Below are 13 crystals that contain nitrogen. Their minimum direct gaps come from calculations with TASK in VASP. The structures used here come from an earlier relaxation with HSE06. The mean atomic mass is not a calculated result. It follows from the formula.

| crystal | structure | minimum direct gap (eV) | mean atomic mass (u) |
|---|---|---|---|
| HC2N3 | Cmc2_1 | 5.88 | 11 |
| SiC2N4 | Pn-3m | 5.59 | 15 |
| Ba3ZnN2O | P4/mmm | 1.31 | 74 |
| Ge3N4 | P6_3/m | 3.52 | 39 |
| Si3Sn3N8 | Pm | 2.85 | 39 |
| BN | zinc blende | 10.41 | 12 |
| Al3B3SbP2N3 | P31m | 1.37 | 28 |
| ScBN2 | R3m | 3.60 | 21 |
| AlHgNO | Pmma | 3.44 | 64 |
| TaNO | P2_1/c | 3.02 | 70 |
| AlGaIn2N4 | Cmmm | 1.84 | 48 |
| AlGa4InN6 | Cmmm | 2.73 | 42 |
| InAlN2 | Pna2_1 | 2.72 | 42 |

Crystals with a larger minimum direct gap mostly have a lower mean atomic mass. This is a trend, not a strict rule. The trend does not hold for AlHgNO and Al3B3SbP2N3. AlHgNO has a minimum direct gap of 3.44 eV and Al3B3SbP2N3 one of 1.37 eV. Still, the mean atomic mass of AlHgNO is higher: 64 u against 28 u.